**Results for point defects in crystals that contain sulfur: maximum shift of a host atom, outward shift of the neighbours and defect formation energy**

Listed here are the maximum shift of a host atom, outward shift of the neighbours and defect formation energy of 14 point defects in crystals that contain sulfur, as obtained from PBEsol calculations run in the unnamed code.

| crystal | crystal structure | defect | max. shift of a host atom (Å) | mean outward shift of neighbours (Å) | defect formation energy (eV) |
|---|---|---|---|---|---|
| Al2S3 | R-3c | S vacancy, cell of 39 atoms | 0.585 | −0.18 | 3.9 |
| Cd2SnS3 | P-3m1 | Cd-on-Sn antisite, cell of 24 atoms | 0.080 | −0.08 | −0.3 |
| Cu3AsS4 | P-43m | S vacancy, cell of 31 atoms | 0.619 | 0.41 | 1.0 |
| Zn3Hg2S5 | R3m | S vacancy (site 3 of 5), cell of 29 atoms | 0.682 | −0.19 | 3.8 |
| TaCr3Ag2S8 | R-3m | Cr-on-Ag antisite, cell of 28 atoms | 0.344 | −0.08 | 0.0 |
| ZnCd3S4 | P-43m | Cd vacancy, cell of 31 atoms | 0.156 | −0.13 | 3.9 |
| HfWTe3S | – | Te-on-S antisite, sheet, cell of 36 atoms | 0.082 | 0.00 | 1.4 |
| TaTeS | F-43m | Te vacancy, cell of 23 atoms | 0.173 | 0.13 | 1.4 |
| Nb3S4 | P6_3/m | S vacancy (6-fold site), cell of 27 atoms | 0.048 | 0.01 | 3.4 |
| W4S3O5 | – | O vacancy (site 3 of 4), sheet, cell of 35 atoms | 0.058 | 0.00 | 4.5 |
| ScInCS | P3m1 | S vacancy, cell of 35 atoms | 0.142 | −0.13 | 3.7 |
| Ge2TeS | Pm | Te vacancy, cell of 31 atoms | 0.549 | −0.14 | 1.5 |
| Cd2SeS | P-4m2 | S-on-Se antisite, cell of 32 atoms | 0.086 | −0.09 | −0.2 |
| RbLaS2 | R-3m | S vacancy, cell of 27 atoms | 0.126 | 0.13 | 4.8 |

Of the crystals in the table, the S vacancy in RbLaS2 has the highest defect formation energy (4.8 eV) and the Cd-on-Sn antisite in Cd2SnS3 the lowest (−0.3 eV). Knowing the outward shift of the neighbours of a crystal in this table tells little about its defect formation energy.